The table below lists the work function and surface energy of 10 films that contain carbon, which we calculate with PBEsol in Quantum ESPRESSO.

| crystal | crystal structure | film | work function (eV) | surface energy (J/m²) |
|---|---|---|---|---|
| V2C(10-10) | CdI2 type | 12.4 Å | 3.30 | 3.6 |
| Ti2CN(010) | Pmmn | 6.4 Å | 3.51 | 1.7 |
| ZrHf4C5(100) | C2/m | 9.4 Å | 3.86 | 4.3 |
| TiTaCN(11-20) | R3m | 4.6 Å | 3.97 | 3.4 |
| V2SiC(11-20) | R-3m | 4.3 Å | 3.98 | 2.6 |
| TaNbCN(11-20) | R-3m | 4.7 Å | 4.20 | 3.1 |
| ZrAlC2(110) | P4/mmm | 4.6 Å | 4.21 | 1.2 |
| Si5Ge4C(100) | Imm2 | 7.5 Å | 4.77 | 1.1 |
| GeC(001) | rock salt | 6.5 Å | 4.80 | 0.9 |
| ZnAl3C3(11-20) | R3m | 6.8 Å | 4.92 | 1.9 |

The surface energy and the work function largely run against each other: a higher surface energy usually comes with a smaller work function. TaNbCN(11-20) and Ti2CN(010) go against this tendency: TaNbCN(11-20) has the higher surface energy (3.1 J/m² against 1.7 J/m²), yet its work function is larger (4.20 eV against 3.51 eV). Likewise, ZnAl3C3(11-20) has a higher surface energy than ZrAlC2(110) (1.9 J/m² versus 1.2 J/m²) and still has a work function that is larger, with 4.92 eV against 4.21 eV. The work function is largest for ZnAl3C3(11-20), at 4.92 eV, and smallest for V2C(10-10), at 3.30 eV.